Using r2SCAN+D3(BJ) as implemented in GPAW 26.7.0, the effective hole mass, formation energy, minimum direct gap and effective electron mass of 11 crystals of space group P-3m1 were calculated. The results are shown below.

```
crystal,hole mass (mₑ),formation energy (eV/atom),minimum direct gap (eV),electron mass (mₑ)
In4SeS3,0.317,-0.74,1.144,0.2
BaAg2S2,0.425,-1.08,1.326,0.2
HfSnSe2S2,0.288,-1.08,1.409,0.4
ZrSn3Se8,0.352,-0.68,0.506,0.4
MgH2O2,1.355,-1.89,5.368,0.5
Hf2Se3S,0.285,-1.64,0.989,0.5
MoTeSe,1.132,-0.52,1.298,0.6
BaLi2S2,0.692,-1.89,3.401,0.6
BaNa2S2,1.030,-1.80,3.617,0.7
ZrTi2S6,0.596,-1.66,0.597,0.7
ZrMo2O8,2.863,-2.56,3.620,0.9
```

The minimum direct gap and the formation energy tend to move in opposite directions: a larger minimum direct gap usually comes with a lower formation energy. MoTeSe goes against this trend. Its minimum direct gap is larger than that of ZrTi2S6, 1.298 eV against 0.597 eV. Yet its formation energy is higher, -0.52 eV/atom against -1.66 eV/atom. Of all entries, ZrMo2O8 has the lowest formation energy at -2.56 eV/atom, and MoTeSe the highest at -0.52 eV/atom.